**Calculated Fermi velocity, net spin moment per atom and degree of spin polarisation near the Fermi level for crystals with the half-Heusler structure**

The table lists the Fermi velocity, net spin moment per atom and degree of spin polarisation near the Fermi level of 11 crystals with the half-Heusler structure, calculated with PBEsol in FLEUR. The crystal structures had been relaxed with PBE before these calculations.

<table>
<tr><th>crystal</th><th>mean Fermi velocity (×10⁵ m/s)</th><th>net moment per atom (μB)</th><th>degree of spin polarisation (%)</th></tr>
<tr><td>AlCoCu</td><td>2.6</td><td>0.20</td><td>39.1</td></tr>
<tr><td>LiCeBi</td><td>0.9</td><td>0.44</td><td>82.1</td></tr>
<tr><td>NiMoSi</td><td>2.0</td><td>0.44</td><td>19.0</td></tr>
<tr><td>MnPtSi</td><td>5.0</td><td>1.03</td><td>42.1</td></tr>
<tr><td>MnNiSb</td><td>7.8</td><td>1.33</td><td>94.9</td></tr>
<tr><td>MnAuSi</td><td>9.4</td><td>1.33</td><td>94.3</td></tr>
<tr><td>MnAgSi</td><td>8.7</td><td>1.34</td><td>65.6</td></tr>
<tr><td>MnPtSb</td><td>6.9</td><td>1.35</td><td>65.2</td></tr>
<tr><td>MnHgSi</td><td>5.2</td><td>1.48</td><td>34.3</td></tr>
<tr><td>MnAuSb</td><td>4.5</td><td>1.54</td><td>33.8</td></tr>
<tr><td>DyPtBi</td><td>0.5</td><td>1.61</td><td>92.8</td></tr>
</table>

In these results, Fermi velocity and net spin moment per atom did not appear to be related in any clear way. The largest net spin moment per atom was found for DyPtBi, at 1.61 μB. The smallest net spin moment per atom belonged to AlCoCu, at 0.20 μB.